**Comparing interlayer binding energy and mean nearest-neighbour distance in sheets that contain selenium**

The table below lists the interlayer binding energy and mean nearest-neighbour distance of 8 sheets that contain selenium. All values were calculated with rev-vdW-DF2 in VASP 6.6.1.

| crystal | form | binding energy of the two layers (J/m²) | mean nearest-neighbour distance (Å) |
|---|---|---|---|
| Ga2TeSe | turned 180°, Se over Te | 0.16 | 2.521 |
| WTeSe | turned 180°, Te over a hollow | 0.32 | 2.615 |
| NbTeSe | parallel, Se over a hollow | 0.42 | 2.673 |
| HfTeSe | turned 180°, Se over Hf | 0.32 | 2.741 |
| ScGe2SbSe5 | parallel, Se over Se | 0.20 | 2.759 |
| CdSiTe2Se | turned 180°, Te over Se | 0.32 | 2.779 |
| GeSb2Se4 | parallel, Se over Se | 0.21 | 2.786 |
| BiSbSe3 | parallel, Se over a deeper Se | 0.34 | 2.879 |

It is natural to ask whether the interlayer binding energy and the mean nearest-neighbour distance are linked. For the crystals in this table, there is no clear sign that they are. The crystal with the largest mean nearest-neighbour distance is BiSbSe3 (2.879 Å), and the one with the smallest mean nearest-neighbour distance is Ga2TeSe (2.521 Å).